Calculated mean nearest-neighbour distance and Young's modulus for crystals of three elements

I calculated the mean nearest-neighbour distance and Young's modulus of 16 crystals of three elements with PBEsol in VASP 6.6.1, and the results are in the table below.

```
crystal	structure	mean nearest-neighbour distance (Å)	Young's modulus (GPa)
Si3SnO8	P2	1.7846	384.0
B4As3P	P-43m	2.0129	311.2
Fe2NiPt	Pmmm	2.4811	262.1
Al2CoCu	Cmme	2.4815	233.2
B4Sb3As	P-43m	2.1700	218.4
YGa2N3	Immm	2.1236	209.8
AgAuPt2	C2/m	2.7828	165.7
Hf3TaC4	P-43m	2.1046	145.2
MgZnO2	P-6m2	2.0063	139.0
Si4Ge3Sn	P-43m	2.4356	123.4
LaLu3S4	Pm-3m	2.7306	112.5
SrNi2Ge2	I4/mmm	2.5301	104.3
YAlAs2	P4/mmm	2.7722	100.7
KTaSe3	cubic perovskite	2.7335	89.6
HgPb3Te4	Pm-3m	3.1723	54.5
CuAgBr2	P-4m2	2.4837	19.2
```

There is a general tendency for the mean nearest-neighbour distance to fall as the Young's modulus rises, though not in every case. This does not hold for Fe2NiPt and MgZnO2. Although Fe2NiPt has a higher Young's modulus, 262.1 GPa against 139.0 GPa, its mean nearest-neighbour distance of 2.4811 Å is larger than the 2.0063 Å of MgZnO2. The same happens with AgAuPt2 and CuAgBr2. Although AgAuPt2 has a higher Young's modulus than CuAgBr2 (165.7 GPa versus 19.2 GPa), it has a mean nearest-neighbour distance of 2.7828 Å, which is larger than the 2.4837 Å found for CuAgBr2.